## Defect formation energy and density of states near the Fermi level: point defects in crystals that contain sulfur

We calculated the defect formation energy and density of states near the Fermi level of 7 point defects in crystals that contain sulfur with rev-vdW-DF2, using VASP 6.6.1. The table collects the results.

```
crystal    crystal structure                                             defect  defect formation energy (eV)  DOS within 0.4 eV of the Fermi level (states/eV per atom)
Nb2WMoS8                Pmm2   Mo-on-S antisite (site 2 of 4), cell of 24 atoms                          3.82                                                      0.460
TaPtSnS6                P3m1                   O interstitial, cell of 37 atoms                         -0.72                                                      0.208
TaMoSeS3                P3m1                       Ta vacancy, cell of 23 atoms                          5.41                                                      0.325
TaWMo2S8                P3m1  Ta-on-Mo antisite (site 1 of 2), cell of 36 atoms                         -0.49                                                      0.292
ZrPtSe3S                P3m1   S-on-Se antisite (site 2 of 3), cell of 24 atoms                         -0.53                                                      0.146
Ta2PdS6                 C2/m                  Pd interstitial, cell of 28 atoms                          0.12                                                      0.227
TiPtSe2S2              P-3m1                       Ti vacancy, cell of 23 atoms                          5.89                                                      0.319
```

Crystals with a higher defect formation energy mostly have a higher density of states near the Fermi level too. Compare the Ti vacancy in TiPtSe2S2 and the Mo-on-S antisite in Nb2WMoS8. The defect formation energy of the Ti vacancy in TiPtSe2S2 is higher, 5.89 eV against 3.82 eV, but its density of states near the Fermi level is lower: 0.319 states/eV per atom against 0.460 states/eV per atom. The density of states near the Fermi level ranges from 0.146 states/eV per atom for the S-on-Se antisite in ZrPtSe3S up to 0.460 states/eV per atom for the Mo-on-S antisite in Nb2WMoS8.

These are neutral defects. Atoms removed or added are exchanged with the pure elements.